Calculated distance to the site's neighbours and substitution energy of point defects in crystals that contain molybdenum

The table below summarises the distance to the site's neighbours and substitution energy of 9 point defects in crystals that contain molybdenum. All values were obtained from PBEsol calculations performed in the unnamed plane-wave code.

| crystal | crystal structure | defect | mean distance to neighbours (Å) | substitution energy (eV) |
|---|---|---|---|---|
| MoB4 | Immm | Zn-doped, cell of 25 atoms | 2.099 | 2.125 |
| MoSi3C4 | P3m1 | Al-doped, cell of 32 atoms | 1.986 | 1.091 |
| RuMo | WC type | Cr-doped, cell of 36 atoms | 2.682 | 0.190 |
| MoP | WC type | In-doped, cell of 36 atoms | 2.580 | 4.362 |
| W2MoSi6 | C222 | Nb-doped, cell of 36 atoms | 2.626 | -0.331 |
| MoSi2 | P6_222 | In-doped, cell of 27 atoms | 2.698 | 2.077 |
| SrMoO4 | I4_1/a | Ba-doped, cell of 48 atoms | 2.675 | 0.205 |
| WMoO6 | P4cc | Ta-doped, cell of 32 atoms | 1.922 | -1.173 |
| VMoB4 | Pmmm | Nb-doped, cell of 24 atoms | 2.378 | 0.097 |

No clear relationship between the distance to the site's neighbours and the substitution energy emerges from this table. The substitution energy is highest for In-doped MoP, at 4.362 eV, and lowest for Ta-doped WMoO6, at -1.173 eV.